For 10 crystals that contain hafnium, the table gives the minimum optical phonon frequency, Debye temperature and shear modulus as PBEsol calculations in VASP yield them.

```
crystal	structure	min. optical phonon at Γ (cm⁻¹)	elastic Debye temperature (K)	shear modulus (GPa)
HfMoSi	P3m1	128	280	45.10
Hf2AlCu	P4/mmm	87	293	56.00
Hf2Al3Pd	R-3m	106	398	85.54
HfPbO3	cubic perovskite	-112	413	92.81
Sr2HfPbO6	P4/mmm	-92	444	80.62
MgHfO3	R-3	129	484	78.74
Hf3VN4	P4/mmm	95	540	160.41
HfTiSn2O8	C2/m	95	548	97.70
Y3HfN4	Cmmm	114	604	148.08
HfSi4C5	I-4	200	669	105.84
```

Hf3VN4 has the highest shear modulus in the table, 160.41 GPa, and HfMoSi the lowest, 45.10 GPa. Crystals with a higher Debye temperature tend to have a higher shear modulus as well.

MgHfO3 and Hf2Al3Pd run against this trend: MgHfO3 has the higher Debye temperature (484 K against 398 K), yet its shear modulus is lower, 78.74 GPa against 85.54 GPa. Another pair runs against the tendency. Although HfSi4C5 shows the higher Debye temperature (669 K, compared with 540 K for Hf3VN4), its shear modulus of 105.84 GPa is lower than that of Hf3VN4 (160.41 GPa). The Debye temperature hardly separates Hf3VN4 from HfTiSn2O8, at 540 K and 548 K, while the shear modulus does, at 160.41 GPa and 97.70 GPa. In the phonon table, a negative frequency stands for an imaginary mode, and such a mode shows that the structure is not stable in this form.